Computed outward shift of the neighbours and maximum shift of a host atom for a set of point defects in crystals that contain nickel

The entries of the following table give the outward shift of the neighbours and maximum shift of a host atom of 6 point defects in crystals that contain nickel, as computed with PET-OMat-S in UPET 0.3.1.

```
crystal      crystal structure                                                             defect  mean outward shift of neighbours (Å)  max. shift of a host atom (Å)
CoNiPt                    I4mm                                Pt-on-Ni antisite, cell of 27 atoms                                 0.038                          0.083
Fe3CoNi3Pt5               P2/m  Pt-on-Ni antisite (next to 1 Co, 4 Fe and 7 Pt), cell of 24 atoms                                 0.037                          0.064
Al4CoNiRu2                R-3m                 Ni-on-Al antisite (14-fold site), cell of 32 atoms                                -0.015                          0.035
CdNiO2                    R-3m                                        O vacancy, cell of 31 atoms                                -0.024                          0.129
TiBeNi2                 P4/mmm                                Ni-on-Ti antisite, cell of 32 atoms                                -0.057                          0.124
Ta2CoNiSi2                 R3m                                       Co vacancy, cell of 23 atoms                                -0.132                          0.430
```

At 0.430 Å, the maximum shift of a host atom of the Co vacancy in Ta2CoNiSi2 is largest among these crystals, and at 0.035 Å, that of the Ni-on-Al antisite in Al4CoNiRu2 is smallest. Sorting the crystals by maximum shift of a host atom reveals a general tendency for the outward shift of the neighbours to be smaller where the maximum shift of a host atom is larger. Comparing the Pt-on-Ni antisite in CoNiPt with the Ni-on-Al antisite in Al4CoNiRu2 shows a departure from the tendency: the Pt-on-Ni antisite in CoNiPt has the larger maximum shift of a host atom (0.083 Å versus 0.035 Å) but the larger outward shift of the neighbours (0.038 Å versus -0.015 Å).